Listed below are 7 hafnium-doped crystals together with their substitution energy, change in volume per atom and distance to the site's neighbours. These values were obtained from calculations with PBEsol performed in VASP 6.6.1.

```
crystal  crystal structure                      defect  substitution energy (eV)  change in volume (%)  mean distance to neighbours (Å)
Nb2AsP                  Cm  Hf-doped, cell of 24 atoms                    -0.190                  1.01                           2.6052
TaW2Si6               C2/m  Hf-doped, cell of 45 atoms                     0.308                  0.63                           2.6852
TiPd3           Cu3Au type  Hf-doped, cell of 32 atoms                    -0.867                  0.86                           2.7684
YRh3B                Pm-3m  Hf-doped, cell of 35 atoms                    -0.376                 -0.75                           2.8560
TaAl3                 Cmmm  Hf-doped, cell of 36 atoms                    -0.410                  0.85                           2.8786
YZnCuP2               P3m1  Hf-doped, cell of 30 atoms                     1.596                 -1.59                           2.9779
ZrV2           cubic Laves  Hf-doped, cell of 24 atoms                    -0.062                 -0.21                           3.0240
```

On the whole, the change in volume per atom decreased as the distance to the site's neighbours increased, so that crystals with a larger distance to the site's neighbours mostly had a smaller change in volume per atom. An exception to this tendency was Hf-doped TiPd3: its distance to the site's neighbours was larger than that of Hf-doped TaW2Si6 (2.7684 Å against 2.6852 Å), yet its change in volume per atom was larger (0.86 % against 0.63 %).

The defect energies were calculated for neutral defects, with atoms exchanged against the pure elements.